Listed: density and volume per atom of 15 crystals of two elements. All values were calculated with r2SCANh in VASP 6.6.1.

```
crystal	density (g/cm³)	volume per atom (Å³)
RbBr (zinc blende)	2.370	57.9
CaSe (zinc blende)	2.802	35.3
PbTe (rock salt)	8.015	34.7
CsCl (CsCl type)	3.949	35.4
KBr (zinc blende)	1.969	50.2
SrO (P6_3/mmc)	4.236	20.3
ZnS (zinc blende)	4.137	19.6
PtSe2 (CdI2 type)	8.863	22.0
TlB (zinc blende)	8.823	20.2
CdSe (zinc blende)	5.490	28.9
GaSb (zinc blende)	5.554	28.6
MnO (rock salt)	5.355	11.0
ZnSe (zinc blende)	5.274	22.7
RbBr (rock salt)	3.312	41.5
KI (rock salt)	3.095	44.5
```

Of all entries, the volume per atom is largest for RbBr (zinc blende), at 57.9 Å³, and smallest for MnO, at 11.0 Å³. Crystals with a higher density mostly have a smaller volume per atom. Against the tendency, the volume per atom of PbTe is larger than that of ZnS (34.7 Å³ against 19.6 Å³), although PbTe has the higher density (8.015 g/cm³ against 4.137 g/cm³). The mean atomic mass of PbTe is 167.4 u, that of ZnS is 48.7 u. Since density is this mass divided by the volume per atom, the heavier atoms of PbTe make it the denser crystal, although its volume per atom is larger. Split by whether they contain bromine, the crystals give mean volumes per atom of 49.9 Å³ (3 crystals) and 26.9 Å³ (the rest).